Here are the mean nearest-neighbour distance, band gap and density I calculated for 9 crystals that contain phosphorus, using r2SCAN as implemented in VASP 6.6.1. Unlike the other columns, the mean atomic mass was not calculated but simply taken from the formula.

```
crystal      structure  mean nearest-neighbour distance (Å)  band gap (eV)  density (g/cm³)  mean atomic mass (u)
Ta2Nb2AsP3          C2                                 2.54          0.000              9.1                 89.44
TaNb3P4           Imm2                                 2.54          0.000              7.6                 72.95
In2AsP           P2_13                                 2.57          0.000              5.6                 83.88
Zn2Sn2Sb3P          C2                                 2.53          0.247              5.5                 95.55
Ga6Sb5P             Cm                                 2.56          0.000              5.4                 88.18
ZrP2              Pnma                                 2.59          0.000              5.0                 51.06
Al3Ga2In2P7      I-4m2                                 2.40          1.882              3.6                 47.63
Al2InP3           Pmm2                                 2.40          1.793              3.3                 43.62
Al3P2N            Imm2                                 2.07          0.686              2.6                 26.15
```

The band gap and the mean nearest-neighbour distance broadly run against each other here, so that a larger band gap usually comes with a smaller mean nearest-neighbour distance. An example that does not follow the pattern is Al3Ga2In2P7, whose band gap of 1.882 eV exceeds the 0.686 eV of Al3P2N, while the mean nearest-neighbour distance of Al3Ga2In2P7 (2.40 Å) is larger than that of Al3P2N (2.07 Å). The largest mean nearest-neighbour distance belongs to ZrP2 and the smallest mean nearest-neighbour distance belongs to Al3P2N, with values of 2.59 Å and 2.07 Å.